### Calculated effective electron mass and band gap for crystals that contain hydrogen

Calculations with r2SCAN in Quantum ESPRESSO give the effective electron mass and band gap of the 7 crystals that contain hydrogen shown in the table. Before the calculations, each structure was relaxed using PBEsol. The mean atomic mass follows from the formula alone and is not computed.

| crystal | electron mass (mₑ) | mean atomic mass (u) | band gap (eV) |
|---|---|---|---|
| NaHO (P2_1/m) | 0.486 | 13.3 | 3.693 |
| BeH2 (P3_121) | 0.603 | 3.7 | 5.748 |
| Ca2RuH6 (Fm-3m) | 0.675 | 20.8 | 2.846 |
| Sr2RuH6 (Fm-3m) | 0.706 | 31.4 | 2.577 |
| Mg2RuH6 (Fm-3m) | 0.713 | 17.3 | 3.465 |
| YH2F (P4/mmm) | 0.748 | 27.5 | 2.962 |
| Ba2RuH6 (Fm-3m) | 1.105 | 42.4 | 2.161 |

The largest effective electron mass in the table belongs to Ba2RuH6, with 1.105 mₑ. The smallest belongs to NaHO, with 0.486 mₑ. The effective electron mass and the mean atomic mass tend to rise together: where the effective electron mass is larger, the mean atomic mass is usually higher too. The trend does not hold for every pair. BeH2 has the larger effective electron mass (0.603 mₑ against 0.486 mₑ), yet its mean atomic mass is lower than that of NaHO (3.7 u against 13.3 u). In the series Mg2RuH6 0.713 mₑ, Ca2RuH6 0.675 mₑ, Sr2RuH6 0.706 mₑ, Ba2RuH6 1.105 mₑ, one element moves down a group of the periodic table, but the effective electron mass does not change in one direction throughout. For the 4 entries that contain ruthenium, the effective electron mass averages 0.800 mₑ. For all other entries it averages 0.612 mₑ.